The substitution energy and distance to the site's neighbours of point defects in crystals that contain nitrogen

This step of the workflow collects the substitution energy and distance to the site's neighbours of 9 point defects in crystals that contain nitrogen, each calculated with r2SCAN using VASP.

| crystal | crystal structure | defect | substitution energy (eV) | mean distance to neighbours (Å) |
|---|---|---|---|---|
| ZrN | rock salt | H-doped, cell of 32 atoms | 2.96 | 2.2815 |
| Ga2PN | Cm | Se-doped, cell of 32 atoms | 0.63 | 2.4656 |
| HfWCN | P3m1 | F-doped, cell of 36 atoms | -0.91 | 2.3426 |
| HfMoCN | P3m1 | O-doped, cell of 36 atoms | -1.84 | 2.2791 |
| Zr4Ru2N | Fd-3m | Hf-doped, cell of 28 atoms | -0.27 | 2.6929 |
| Al2GaN3 | C222 | C-doped, cell of 24 atoms | 4.38 | 1.9657 |
| W4MoN5 | P-6m2 | Ta-doped, cell of 40 atoms | -2.51 | 2.1997 |
| Ga2InN3 | R3 | P-doped, cell of 24 atoms | 0.85 | 2.3315 |
| ZrHfN2 | P-3m1 | V-doped, cell of 32 atoms | 2.22 | 2.2314 |

The distance to the site's neighbours ranges from 1.9657 Å for C-doped Al2GaN3 to 2.6929 Å for Hf-doped Zr4Ru2N. There is no clear connection here between the distance to the site's neighbours and the substitution energy. A similar distance to the site's neighbours does not mean a similar substitution energy here. The distance to the site's neighbours is 2.2815 Å for H-doped ZrN and 2.2791 Å for O-doped HfMoCN, while the substitution energy is 2.96 eV and -1.84 eV.

Defect energies in this workflow are for neutral defects, where atoms are exchanged with the pure elements.